We calculated basal-plane product of resistivity and mean free path and density for 9 crystals that contain tantalum with r2SCAN, using the unnamed code, and put the results in the table below.

```
crystal   structure  basal-plane product of resistivity and mean free path (×10⁻¹⁶ Ω m²)  density (g/cm³)
TiTaMo         I4mm                                                                 5.54            10.75
TaVMoC2         R3m                                                                 8.51            10.21
Ta2AlRu3     P4/mmm                                                                 8.85            12.84
TaW2      CdI2 type                                                                 9.12            18.46
TiTaSi       P4/nmm                                                                12.05             8.61
ZrTaSi       P4/nmm                                                                13.71             9.16
TaAl3Ni2     P4/mmm                                                                13.79             7.90
TaAs          P-62m                                                                26.21            10.68
HfTaVC2         R3m                                                                27.05            11.56
```

The range of basal-plane product of resistivity and mean free path runs from 5.54 ×10⁻¹⁶ Ω m² for TiTaMo up to 27.05 ×10⁻¹⁶ Ω m² for HfTaVC2. There's no obvious trend connecting basal-plane product of resistivity and mean free path with density in these data.